This table gives the outward shift of the neighbours and maximum shift of a host atom for 11 point defects in crystals that contain germanium. The values come from calculations with PET-OMat-S, done in UPET.

| crystal | crystal structure | defect | mean outward shift of neighbours (Å) | max. shift of a host atom (Å) |
|---|---|---|---|---|
| Si2GeC | P-4m2 | Si-on-Ge antisite, −1% biaxial strain in the (001) plane, cell of 32 atoms | -0.04 | 0.041 |
| FeCo2Ge | Heusler | Co-on-Ge antisite, cell of 32 atoms | 0.02 | 0.073 |
| NiPdGe | P4/nmm | Ni-on-Pd antisite, cell of 24 atoms | -0.02 | 0.084 |
| WMoSi3Ge | P4mm | Ge-on-Mo antisite, cell of 24 atoms | 0.07 | 0.097 |
| Si3Ge3N8 | R3 | Si-on-Ge antisite, cell of 28 atoms | -0.09 | 0.098 |
| Ni2Pt2Si3Ge | Pm | Pt vacancy (site 2 of 2), cell of 31 atoms | -0.07 | 0.201 |
| GeC7 | P-43m | Ge-on-C antisite (next to 3 C and 1 Ge), cell of 64 atoms | 0.25 | 0.276 |
| MgGeO3 | Cmcm | O vacancy (2-fold site), cell of 29 atoms | -0.11 | 0.285 |
| Si7Ge6Sn | R3m | Si vacancy (site 7 of 7), cell of 41 atoms | -0.18 | 0.293 |
| SiGe | P2_1 | Ge vacancy (site 5 of 8), cell of 31 atoms | -0.27 | 0.478 |
| Si6Ge3C | Cm | Si vacancy (site 5 of 6), cell of 29 atoms | -0.31 | 0.543 |

The outward shift of the neighbours is largest for the Ge-on-C antisite in GeC7, with 0.25 Å. It is smallest for the Si vacancy in Si6Ge3C, with -0.31 Å. The maximum shift of a host atom and the outward shift of the neighbours tend to move in opposite directions. Where the maximum shift of a host atom is larger, the outward shift of the neighbours is mostly smaller. The Ge-on-C antisite in GeC7 does not fit the pattern when set beside the Si-on-Ge antisite in Si2GeC. Its maximum shift of a host atom is larger (0.276 Å against 0.041 Å). Its outward shift of the neighbours is larger (0.25 Å against -0.04 Å). If only the 7 crystals that contain silicon are counted, the mean outward shift of the neighbours is -0.13 Å. The other crystals give a mean of 0.04 Å.